# A look at formation energy and net spin moment per atom in crystals of space group Amm2

For 11 crystals of space group Amm2, the formation energy and net spin moment per atom listed here come from calculations with PBEsol, carried out in VASP. Unlike the other columns, the mean atomic mass needs no calculation of this kind, since it comes straight from the formula.

| crystal | formation energy (eV/atom) | mean atomic mass (u) | net moment per atom (μB) |
|---|---|---|---|
| LiMg14Ti | 0.0546 | 24.7 | 0.044 |
| Fe2CoNi3B6 | -0.3874 | 34.3 | 0.186 |
| Fe3NiSi2 | -0.3586 | 47.1 | 0.806 |
| GdY3Cu2O8 | -2.7931 | 48.5 | 0.500 |
| Fe2CoMo3B3 | -0.4385 | 54.5 | 0.299 |
| AlFeBi2O6 | -1.6923 | 59.7 | 0.364 |
| Co9Cu5 | 0.1164 | 60.6 | 1.014 |
| Fe4CoNi2Pd | 0.0423 | 63.3 | 1.698 |
| Co2NiPt | -0.0660 | 92.9 | 1.150 |
| Mn5Fe3Pt8 | -0.2089 | 125.2 | 1.891 |
| Fe3Ni5Pt8 | -0.1418 | 126.4 | 0.920 |

LiMg14Ti has the smallest net spin moment per atom in the table (0.044 μB), and Mn5Fe3Pt8 the largest (1.891 μB). Broadly speaking, a higher mean atomic mass goes hand in hand with a larger net spin moment per atom in this table. The comparison between Fe3Ni5Pt8 and Fe4CoNi2Pd breaks the pattern. The mean atomic mass is 126.4 u for Fe3Ni5Pt8 and 63.3 u for Fe4CoNi2Pd, but the net spin moment per atom of Fe3Ni5Pt8, 0.920 μB, is smaller than the 1.698 μB found for Fe4CoNi2Pd. The same kind of departure appears for Fe2CoMo3B3 and Fe3NiSi2. Here Fe2CoMo3B3 is the crystal with the higher mean atomic mass, at 54.5 u rather than 47.1 u, but its net spin moment per atom, 0.299 μB, is smaller than the 0.806 μB of Fe3NiSi2.